The table below gives the substitution energy, distance to the site's neighbours and change in volume per atom of 17 tin-doped crystals, calculated with MACE-MPA-0 in MACE.

```
crystal      crystal structure                                                              defect  substitution energy (eV)  mean distance to neighbours (Å)  change in volume (%)
TiN                  rock salt                                          Sn-doped, cell of 32 atoms                     6.270                           2.1564                   2.7
ScTlS2                P6_3/mmc  Sn-doped, +1% biaxial strain in the (0001) plane, cell of 32 atoms                     4.025                           2.6422                   0.9
AlCo                 CsCl type                                          Sn-doped, cell of 32 atoms                     1.828                           2.5276                   1.9
WSiGe                     Cmcm                                          Sn-doped, cell of 36 atoms                     1.827                           2.7673                   1.8
Al2GaN3                     R3                                          Sn-doped, cell of 48 atoms                     1.775                           2.0734                   1.8
TiNbAl6                 P4/mmm                                          Sn-doped, cell of 32 atoms                     1.428                           2.8589                   1.4
Ga3AsP2                   P3m1                                          Sn-doped, cell of 24 atoms                     1.056                           2.5489                   2.0
AlAs                 NiAs type                                          Sn-doped, cell of 36 atoms                     0.899                           2.7726                   1.8
Ga2In3As2P3                R3m                                          Sn-doped, cell of 30 atoms                     0.659                           2.6129                   0.0
LiInTe2                  I-42d                                          Sn-doped, cell of 32 atoms                     0.628                           2.8524                   0.2
GaIn3S6                     R3                                          Sn-doped, cell of 30 atoms                     0.494                           2.6352                   0.7
GaIn5N6                   P31m                                          Sn-doped, cell of 36 atoms                     0.489                           2.1320                  -0.2
GaIn2Sb2As                P3m1                                          Sn-doped, cell of 24 atoms                     0.421                           2.7491                   0.0
IrGe4                   P3_121                                          Sn-doped, cell of 30 atoms                     0.157                           2.7214                   1.4
LaInCu2O4                 C2/m                                          Sn-doped, cell of 32 atoms                     0.064                           2.1537                  -0.6
InAs                 rock salt                                          Sn-doped, cell of 32 atoms                    -0.061                           2.8374                   0.1
Zr4Ni2N                  Fd-3m                                          Sn-doped, cell of 28 atoms                    -0.368                           2.6983                  -0.6
```

The distance to the site's neighbours ranges from 2.0734 Å for Sn-doped Al2GaN3 to 2.8589 Å for Sn-doped TiNbAl6. There is no evident connection between the distance to the site's neighbours and the substitution energy among these crystals.

The 4 crystals that contain nitrogen have a mean distance to the site's neighbours of 2.2650 Å, the others one of 2.6677 Å. Sn-doped ScTlS2 and Sn-doped GaIn3S6 have nearly the same distance to the site's neighbours (2.6422 Å and 2.6352 Å) but clearly different values of substitution energy (4.025 eV and 0.494 eV). The defects are neutral, and their energies refer to atoms exchanged with the pure elements.